**Results: Young's modulus, bulk modulus, transverse speed of sound and volume per atom of crystals that contain sulfur**

Calculated values of Young's modulus, bulk modulus, transverse speed of sound and volume per atom are given for 9 crystals that contain sulfur. All calculations were carried out in UPET at the PET-OMAD-S level.

```
crystal      structure  Young's modulus (GPa)  bulk modulus (GPa)  transverse speed of sound (km/s)  volume per atom (Å³)
Zn4TeSe2S         C2/m                   87.3               67.93                              2.31                  19.0
Ge4TeSe2S         C2/m                   84.3               62.11                              2.40                  21.9
Zn3HgSe2S2        P3m1                   66.6               63.48                              2.06                  22.2
Ge3SnS4           C2/m                   77.3               60.38                              2.51                  20.2
CoAsS            P2_13                  251.4              146.30                              3.96                  13.9
LaLu4Sc3S12         Pm                   64.0               62.74                              2.13                  21.3
ZnCd3SeS3          R3m                   53.6               60.83                              1.99                  24.0
Mg4CdS5          I-4m2                   46.8               56.69                              2.53                  23.0
Cu2HgPbSeS3         Cc                   44.0               60.77                              1.55                  22.3
```

Of the crystals listed, ZnCd3SeS3 has the largest volume per atom, 24.0 Å³, and CoAsS has the smallest volume per atom, 13.9 Å³. When the crystals are compared in pairs, the one with the larger volume per atom usually has the lower Young's modulus. This does not hold for ZnCd3SeS3 compared with Cu2HgPbSeS3. With a larger volume per atom, 24.0 Å³ versus 22.3 Å³, ZnCd3SeS3 nonetheless has a higher Young's modulus, 53.6 GPa versus 44.0 GPa.

It cannot be concluded from these calculations that all of the crystals can be prepared, and some of them exist only on paper.